# Table of maximum zone-centre phonon frequency without LO shift and volume per atom for crystals that contain oxygen

For this part of the report, 13 crystals that contain oxygen were calculated with CHGNet 0.3.0 in the chgnet package, and their maximum zone-centre phonon frequency without LO shift and volume per atom are given in the table.

```
crystal             max. phonon at Γ, no LO shift (cm⁻¹)  volume per atom (Å³)
ZrHfO4 (P-4m2)                                    588.52                11.513
NbMnO4 (P2/c)                                     700.16                11.470
TiTaO4 (I-4m2)                                    434.78                12.530
Ti2TaNbO8 (C2/m)                                  560.91                11.489
La2LuAlO6 (P4/mmm)                                799.89                13.107
SnO2 (P4_2/nmc)                                   595.08                11.859
VInAg2O5 (P4mm)                                   644.90                13.227
TiNbV2O8 (Cmmm)                                   672.23                11.005
YTaO4 (P2/c)                                      797.43                12.716
Zr2HfSiO8 (Pmm2)                                  704.98                11.116
Ti3WO8 (C2/m)                                     627.31                11.091
MoTe3O12 (Pmm2)                                   879.09                14.234
TiVO4 (Pmmm)                                      673.09                10.518
```

Of all the crystals in the table, MoTe3O12 had the highest maximum zone-centre phonon frequency without LO shift (879.09 cm⁻¹), and TiTaO4 had the lowest maximum zone-centre phonon frequency without LO shift (434.78 cm⁻¹). Across the table, the volume per atom did not follow the maximum zone-centre phonon frequency without LO shift in any clear way. The 5 crystals that contain titanium had a mean maximum zone-centre phonon frequency without LO shift of 593.66 cm⁻¹, while the mean for the remaining crystals was 713.76 cm⁻¹.